Using VASP with PBE, we obtained the net spin moment per atom outside the frozen 4f shells, formation energy and volume per atom of 7 crystals of space group Fm-3m, listed in the table below.

| crystal | net moment per atom, without frozen 4f (μB) | formation energy (eV/atom) | volume per atom (Å³) |
|---|---|---|---|
| Ho6Mn6Al16Co | 0.457 | -0.354 | 17.2 |
| Er6Mn22Al | 0.530 | -0.014 | 14.8 |
| Er6Mn23C | 0.521 | 0.004 | 14.4 |
| PrSm2Ni20P6 | 0.000 | -0.528 | 12.7 |
| Er2HfMn20C6 | 0.512 | 0.041 | 10.5 |
| Dy2Ni21B6 | 0.000 | -0.339 | 10.4 |
| Tm2Ni21B6 | 0.000 | -0.357 | 10.3 |

The formation energy is highest for Er2HfMn20C6 at 0.041 eV/atom and lowest for PrSm2Ni20P6 at -0.528 eV/atom. The table shows a tendency for the formation energy to rise along with the net spin moment per atom outside the frozen 4f shells.

Compare Er6Mn22Al and Er2HfMn20C6: the net spin moment per atom outside the frozen 4f shells is 0.530 μB for Er6Mn22Al and 0.512 μB for Er2HfMn20C6, while the formation energy is -0.014 eV/atom and 0.041 eV/atom. Against the tendency, the formation energy of Er6Mn22Al is lower. Among the 3 crystals that contain erbium, the formation energy averages 0.010 eV/atom. Outside this group the average is -0.395 eV/atom. With PBE, calculated volumes usually come out slightly too large, and densities correspondingly slightly too low.